Computed volume per atom and bulk modulus of selected crystals of two elements

This table gives volume per atom and bulk modulus for 15 crystals of two elements. None of these values are measured. They come from PBEsol calculations carried out in Quantum ESPRESSO.

```
crystal             volume per atom (Å³)  bulk modulus (GPa)
V3Mo (Fm-3m)                      13.465               217.4
Tl2Te5 (I4/m)                     33.392                19.4
MgAu3 (Cu3Au type)                16.889               136.0
Nb3Ga (Pm-3n)                     16.769               178.1
YCd (CsCl type)                   25.003                65.6
YN (rock salt)                    14.310               171.4
Si3Ge (P-4m2)                     20.607                87.4
Sc4C3 (R-3m)                      15.649               122.7
ScAu (CsCl type)                  18.858               117.3
Ti3Hg (Cu3Au type)                16.956               128.2
TiAs (NiAs type)                  17.149               127.7
MgTl (CsCl type)                  23.749                39.2
Au3Pt (Cu3Au type)                16.410               202.5
In2Te3 (Imm2)                     34.805                24.2
SrAg (P4/mmm)                     28.316                33.0
```

Crystals with a larger volume per atom mostly have a lower bulk modulus, though this is a tendency and not a strict rule. Compare MgAu3 with Sc4C3. Although MgAu3 has the larger volume per atom (16.889 Å³ versus 15.649 Å³), its bulk modulus of 136.0 GPa is higher than the 122.7 GPa of Sc4C3. Of all the crystals listed, V3Mo has the highest bulk modulus, at 217.4 GPa. The lowest value belongs to Tl2Te5, at 19.4 GPa.